# Static permittivity and refractive index of crystals that contain nitrogen

The table below lists static permittivity and refractive index for 15 crystals that contain nitrogen, all calculated with PBEsol in VASP 6.6.1.

```
crystal    structure  static relative permittivity  long-wavelength refractive index
Ba2HN          P-3m1                          22.6                               2.8
Ge2SiN4         Imma                          14.1                               2.5
Al3InN4        P-43m                           9.4                               2.3
AlBN2         Pmn2_1                           9.6                               2.2
Na2SbPN4         I-4                          10.9                               2.2
ScBN2            R3m                          22.4                               2.8
GaN        rock salt                          56.5                               2.9
Th2SN2        I4/mmm                          85.0                               2.9
YScInN3         C2/m                          54.2                               3.1
B2AsN             Cm                          10.1                               2.9
AlInB3N5          Cm                          11.5                               2.4
NaSi2N3       Cmc2_1                           8.5                               2.1
ZnGa2GeN4      I-42m                          10.6                               2.5
TiNbNO3         P2_1                          28.8                               3.0
YAlGaN3         Imm2                          11.8                               2.5
```

The static permittivity and the refractive index mostly rise together in this table. Compared with B2AsN, Ge2SiN4 has a higher static permittivity, 14.1 against 10.1. Even so, its refractive index of 2.5 is lower than that of B2AsN, 2.9.

In this set the refractive index is highest for YScInN3 (3.1) and lowest for NaSi2N3 (2.1). Among the 4 crystals that contain aluminium, the refractive index averages 2.4. The remaining crystals average 2.7.